Effective electron mass and effective hole mass of crystals that contain selenium

We begin with a table of 6 crystals that contain selenium and their effective electron mass and effective hole mass. The values come from calculations with rVV10, carried out in VASP. The crystal structures were relaxed beforehand with PBE+D3(BJ), a different method from the one used for these values. The mean atomic mass in the table is not a result of the calculations. It follows directly from the formula.

| crystal | structure | electron mass (mₑ) | mean atomic mass (u) | hole mass (mₑ) |
|---|---|---|---|---|
| In2SeS | R3m | 0.076 | 85.17 | 0.126 |
| MoSe2 | R3m | 0.546 | 84.63 | 0.882 |
| GaInSeS | P6_3mc | 0.102 | 73.89 | 0.191 |
| Ga2In2Se3S | P3m1 | 0.077 | 79.76 | 0.123 |
| MoTeSe | R3m | 0.486 | 100.84 | 1.064 |
| AlGaIn2Se3S | P3m1 | 0.115 | 74.41 | 0.197 |

The effective hole mass of MoTeSe, 1.064 mₑ, is the largest in the table, while that of Ga2In2Se3S, 0.123 mₑ, is the smallest. Crystals with a larger effective hole mass tend to have a larger effective electron mass as well. We should not read too much into this tendency. For In2SeS the effective hole mass is 0.126 mₑ and for Ga2In2Se3S it is 0.123 mₑ, so In2SeS has the larger effective hole mass. Its effective electron mass, however, is smaller, at 0.076 mₑ against 0.077 mₑ.